A table of calculated Young's modulus, elastic constant C11, lattice parameter a and Poisson's ratio for crystals of the Cu3Au type

Using VASP and rev-vdW-DF2, we determined the Young's modulus, elastic constant C11, lattice parameter a and Poisson's ratio of 9 crystals of the Cu3Au type. The table summarizes these results.

| crystal | Young's modulus (GPa) | C11 (GPa) | a (Å) | Poisson's ratio |
|---|---|---|---|---|
| PtRu3 | 487 | 512.86 | 3.821 | 0.2432 |
| Zn3Mo | 198 | 218.46 | 3.843 | 0.2697 |
| Cu3Pt | 155 | 219.31 | 3.705 | 0.3545 |
| Pd3Pt | 141 | 244.85 | 3.915 | 0.3864 |
| TiZn3 | 118 | 130.48 | 3.896 | 0.3118 |
| LuGa3 | 99 | 122.08 | 4.181 | 0.2677 |
| YGa3 | 99 | 120.24 | 4.251 | 0.2639 |
| LiGa3 | 49 | 78.09 | 4.050 | 0.3269 |
| MgGa3 | 32 | 64.21 | 4.193 | 0.3902 |

The lattice parameter a ranged from 3.705 Å for Cu3Pt to 4.251 Å for YGa3. Across the table, the lattice parameter a mostly decreased where the Young's modulus increased. Against this tendency, the Young's modulus of YGa3 (99 GPa) exceeded that of LiGa3 (49 GPa), while the lattice parameter a of YGa3, at 4.251 Å, was larger than that of LiGa3, at 4.050 Å.